**Table of bulk modulus and volume per atom for crystals of three elements**

For 7 crystals of three elements, the table gives the bulk modulus and volume per atom as calculated with PBE+D3(BJ). The calculations were run in VASP.

| crystal | bulk modulus (GPa) | volume per atom (Å³) |
|---|---|---|
| Re2Se3S (P-3m1) | 43.65 | 18.40 |
| SbAs3P4 (P1) | 40.16 | 20.49 |
| PtTeSe (P3m1) | 75.58 | 21.78 |
| TiTeSe (P3m1) | 39.26 | 22.97 |
| MgCdCl4 (P2/m) | 22.22 | 23.64 |
| Zr2Se3S (P-3m1) | 37.79 | 23.73 |
| NiICl (R3m) | 27.33 | 23.82 |

In this table, a larger volume per atom mostly goes along with a lower bulk modulus. One exception is PtTeSe compared with Re2Se3S: its volume per atom is larger, 21.78 Å³ against 18.40 Å³, but its bulk modulus of 75.58 GPa is higher than the 43.65 GPa of Re2Se3S.